Listed below are 12 arsenic-doped crystals that contain germanium with their distance to the site's neighbours and substitution energy, all calculated in UPET 0.3.1 with PET-OMAD-S.

<table>
<tr><th>crystal</th><th>crystal structure</th><th>defect</th><th>mean distance to neighbours (Å)</th><th>substitution energy (eV)</th></tr>
<tr><td>SiGe5</td><td>R3</td><td>As-doped, cell of 24 atoms</td><td>2.5081</td><td>0.39</td></tr>
<tr><td>Si3Ge5</td><td>Cm</td><td>As-doped, cell of 32 atoms</td><td>2.4882</td><td>0.40</td></tr>
<tr><td>Si2GeSn</td><td>R3m</td><td>As-doped, cell of 28 atoms</td><td>2.4317</td><td>−0.05</td></tr>
<tr><td>Si3Ge5Sn2</td><td>R3m</td><td>As-doped, cell of 30 atoms</td><td>2.5587</td><td>0.42</td></tr>
<tr><td>Si5Ge9</td><td>R3m</td><td>As-doped, cell of 42 atoms</td><td>2.5010</td><td>0.48</td></tr>
<tr><td>SiGe</td><td>wurtzite</td><td>As-doped, cell of 36 atoms</td><td>2.4332</td><td>0.30</td></tr>
<tr><td>Si5Ge</td><td>C2/m</td><td>As-doped, cell of 36 atoms</td><td>2.4406</td><td>0.29</td></tr>
<tr><td>Ge3C</td><td>P-3m1</td><td>As-doped, cell of 32 atoms</td><td>2.3996</td><td>0.21</td></tr>
<tr><td>SiGe3</td><td>P2/m</td><td>As-doped, cell of 32 atoms</td><td>2.4710</td><td>0.31</td></tr>
<tr><td>Ni4Si3Ge</td><td>R3</td><td>As-doped, cell of 32 atoms</td><td>2.5045</td><td>0.65</td></tr>
<tr><td>SiGe5C2</td><td>P3m1</td><td>As-doped, cell of 32 atoms</td><td>2.3782</td><td>0.10</td></tr>
<tr><td>Mo3Si5Ge</td><td>Fmm2</td><td>As-doped, cell of 27 atoms</td><td>2.6519</td><td>0.86</td></tr>
</table>

Where the distance to the site's neighbours is larger, the substitution energy is usually higher as well. As-doped SiGe5 runs against this: its distance to the site's neighbours is larger than that of As-doped Si5Ge9 (2.5081 Å against 2.5010 Å), yet its substitution energy is lower (0.39 eV against 0.48 eV). The distance to the site's neighbours ranges from 2.3782 Å for As-doped SiGe5C2 to 2.6519 Å for As-doped Mo3Si5Ge.

Defect energies are given for neutral defects, with atoms exchanged with the pure elements.